We look at 17 crystals of three elements. Their product of resistivity and mean free path and density of states near the Fermi level were calculated with PBE+D3(BJ). The code was VASP 6.6.1.

| crystal | resistivity × mean free path (×10⁻¹⁶ Ω m²) | DOS within 0.2 eV of the Fermi level (states/eV per atom) |
|---|---|---|
| V2TeSe3 (P3m1) | 21.0 | 0.59 |
| ReSnSe4 (P-6m2) | 28.9 | 0.53 |
| TaSnSe4 (P-6m2) | 26.4 | 0.52 |
| ZrNbSe4 (P-3m1) | 23.3 | 0.47 |
| NbMoSe4 (P-6m2) | 30.5 | 0.47 |
| HfVSe4 (P2/m) | 37.0 | 0.46 |
| TaWSe4 (P-6m2) | 32.1 | 0.43 |
| ZrTaSe4 (P-3m1) | 22.4 | 0.43 |
| HfTaSe4 (P2/m) | 22.2 | 0.35 |
| TaSnSe4 (P-3m1) | 27.5 | 0.34 |
| GaSbTe3 (R3m) | 29.6 | 0.33 |
| WSnSe4 (P-6m2) | 43.4 | 0.29 |
| PtTeS (P3m1) | 27.8 | 0.26 |
| ZrTeSe (P3m1) | 48.0 | 0.26 |
| HfTeS (P3m1) | 55.2 | 0.23 |
| HfSnSe4 (P2/m) | 60.1 | 0.22 |
| ZrPtSe4 (P-3m1) | 67.4 | 0.18 |

The largest product of resistivity and mean free path in the table belongs to ZrPtSe4. The smallest belongs to V2TeSe3. There is a tendency here. A higher density of states near the Fermi level mostly means a smaller product of resistivity and mean free path. ReSnSe4 and HfTaSe4 are one exception. The density of states near the Fermi level of ReSnSe4 is higher (0.53 states/eV per atom against 0.35 states/eV per atom). But its product of resistivity and mean free path is larger (28.9 ×10⁻¹⁶ Ω m² against 22.2 ×10⁻¹⁶ Ω m²). HfVSe4 and PtTeS are another exception. The density of states near the Fermi level of HfVSe4 is higher, 0.46 states/eV per atom against 0.26 states/eV per atom. Yet its product of resistivity and mean free path is larger: 37.0 ×10⁻¹⁶ Ω m² against 27.8 ×10⁻¹⁶ Ω m².